For this exercise, the Young's modulus, maximum zone-centre phonon frequency without LO shift and Debye temperature of 14 crystals of space group I-4m2 were calculated with PET-OMAD-S, using UPET, and collected in the table below. Unlike the other columns, the mean atomic mass was not calculated but taken from the chemical formula.

```json
[
  {"crystal": "Hg5Se4S", "Young's modulus (GPa)": 37, "mean atomic mass (u)": 135.1, "max. phonon at Γ, no LO shift (cm⁻¹)": 227, "elastic Debye temperature (K)": 144.0},
  {"crystal": "Ga3SbAs2", "Young's modulus (GPa)": 85, "mean atomic mass (u)": 80.1, "max. phonon at Γ, no LO shift (cm⁻¹)": 245, "elastic Debye temperature (K)": 284.4},
  {"crystal": "Sc2GeS4", "Young's modulus (GPa)": 103, "mean atomic mass (u)": 41.5, "max. phonon at Γ, no LO shift (cm⁻¹)": 312, "elastic Debye temperature (K)": 420.0},
  {"crystal": "Zn4CdS5", "Young's modulus (GPa)": 77, "mean atomic mass (u)": 53.4, "max. phonon at Γ, no LO shift (cm⁻¹)": 328, "elastic Debye temperature (K)": 315.6},
  {"crystal": "SiGe4Sn", "Young's modulus (GPa)": 82, "mean atomic mass (u)": 72.9, "max. phonon at Γ, no LO shift (cm⁻¹)": 365, "elastic Debye temperature (K)": 290.2},
  {"crystal": "YGa2N3", "Young's modulus (GPa)": 90, "mean atomic mass (u)": 45.1, "max. phonon at Γ, no LO shift (cm⁻¹)": 637, "elastic Debye temperature (K)": 339.6},
  {"crystal": "In5Sb2As3", "Young's modulus (GPa)": 56, "mean atomic mass (u)": 104.2, "max. phonon at Γ, no LO shift (cm⁻¹)": 208, "elastic Debye temperature (K)": 207.1},
  {"crystal": "Zn4BeTe5", "Young's modulus (GPa)": 65, "mean atomic mass (u)": 90.9, "max. phonon at Γ, no LO shift (cm⁻¹)": 463, "elastic Debye temperature (K)": 234.1},
  {"crystal": "Zn4BeS5", "Young's modulus (GPa)": 99, "mean atomic mass (u)": 43.1, "max. phonon at Γ, no LO shift (cm⁻¹)": 562, "elastic Debye temperature (K)": 393.5},
  {"crystal": "Al2InSbN2", "Young's modulus (GPa)": 84, "mean atomic mass (u)": 53.1, "max. phonon at Γ, no LO shift (cm⁻¹)": 583, "elastic Debye temperature (K)": 317.5},
  {"crystal": "Zn2CdO3", "Young's modulus (GPa)": 80, "mean atomic mass (u)": 48.5, "max. phonon at Γ, no LO shift (cm⁻¹)": 504, "elastic Debye temperature (K)": 308.4},
  {"crystal": "Zn2CdSe3", "Young's modulus (GPa)": 60, "mean atomic mass (u)": 80.0, "max. phonon at Γ, no LO shift (cm⁻¹)": 215, "elastic Debye temperature (K)": 234.0},
  {"crystal": "ScAl2N3", "Young's modulus (GPa)": 188, "mean atomic mass (u)": 23.5, "max. phonon at Γ, no LO shift (cm⁻¹)": 736, "elastic Debye temperature (K)": 677.7},
  {"crystal": "Al2InAsN2", "Young's modulus (GPa)": 120, "mean atomic mass (u)": 45.3, "max. phonon at Γ, no LO shift (cm⁻¹)": 537, "elastic Debye temperature (K)": 409.1}
]
```

Crystals with a higher mean atomic mass mostly had a lower Debye temperature, though the tendency was not strict. This did not hold for Ga3SbAs2 and Zn2CdSe3. Although the mean atomic mass was higher for Ga3SbAs2 (80.1 u) than for Zn2CdSe3 (80.0 u), the Debye temperature of Ga3SbAs2 (284.4 K) was higher than that of Zn2CdSe3 (234.0 K). The 3 crystals that contain aluminium had a mean Debye temperature of 468.1 K, against 288.3 K for the rest. The highest Debye temperature in the table belonged to ScAl2N3, at 677.7 K, while Hg5Se4S had the lowest Debye temperature, at 144.0 K.